**Computed densities of states near the Fermi level of crystals that contain carbon**

Calculations with r2SCAN in VASP gave densities of states near the Fermi level for 9 crystals that contain carbon. The table collects the results. The mean atomic mass is taken from the formula, not from the calculations.

| crystal | DOS within 0.2 eV of the Fermi level (states/eV per atom) | mean atomic mass (u) |
|---|---|---|
| Si4GeC3 (Amm2) | 0.09 | 28 |
| Hf2TiNbC4 (C2/m) | 0.21 | 68 |
| ZrCoBC (P4/nmm) | 0.29 | 43 |
| V2WCN2 (Pm) | 0.28 | 54 |
| TaNb3C4 (Pmmm) | 0.33 | 63 |
| Nb2V2CN3 (P4mm) | 0.71 | 43 |
| Hf5CN4 (R-3m) | 0.29 | 96 |
| Ta2Nb4C3 (Cm) | 0.24 | 86 |
| HfVWC3 (P3m1) | 0.40 | 75 |

The density of states near the Fermi level is highest for Nb2V2CN3 (0.71 states/eV per atom). It is lowest for Si4GeC3 (0.09 states/eV per atom). Across this table, knowing the density of states near the Fermi level of a crystal says little about its mean atomic mass. Crystals that contain vanadium number 3. Their density of states near the Fermi level averages 0.46 states/eV per atom. The rest average 0.24 states/eV per atom.